For 8 point defects in crystals that contain molybdenum, the table gives the change in volume per atom and distance to the site's neighbours. These values come from calculations with rev-vdW-DF2, carried out in VASP 6.6.1.

| crystal | crystal structure | defect | change in volume (%) | mean distance to neighbours (Å) |
|---|---|---|---|---|
| Mo3SnS8 | P-6m2 | 8.33% Re | 0.07 | 2.41 |
| TiMoS4 | R3m | P-doped, cell of 24 atoms | -1.16 | 2.42 |
| WMoSe3S | P3m1 | P-doped, cell of 24 atoms | -0.68 | 2.43 |
| WMoS4 | P-6m2 | Nb-doped, cell of 24 atoms | 0.25 | 2.44 |
| W3MoSe7S | P3m1 | 11.1% Bi | 3.59 | 2.78 |
| WMoSe2S2 | P3m1 | Sb-doped, cell of 24 atoms | 1.14 | 2.79 |
| Mo4Te5Se3 | P3m1 | Sb-doped, cell of 36 atoms | 2.39 | 2.87 |
| MoTe2 | P6_3/mmc | Y-doped, cell of 24 atoms | 2.51 | 2.93 |

Of all the crystals listed, W3MoSe7S with 11.1% Bi has the largest change in volume per atom (3.59 %) and P-doped TiMoS4 the smallest (-1.16 %). As a rule, though not a strict one, the crystals with a larger distance to the site's neighbours are also those with a larger change in volume per atom. The tendency does not always hold. For Sb-doped Mo4Te5Se3 the distance to the site's neighbours is 2.87 Å, for W3MoSe7S with 11.1% Bi it is 2.78 Å. The change in volume per atom of Sb-doped Mo4Te5Se3 is 2.39 %, which is smaller than the 3.59 % of W3MoSe7S with 11.1% Bi. With distances to the site's neighbours of 2.78 Å and 2.79 Å, W3MoSe7S with 11.1% Bi and Sb-doped WMoSe2S2 are nearly level, whereas their changes in volume per atom of 3.59 % and 1.14 % are not.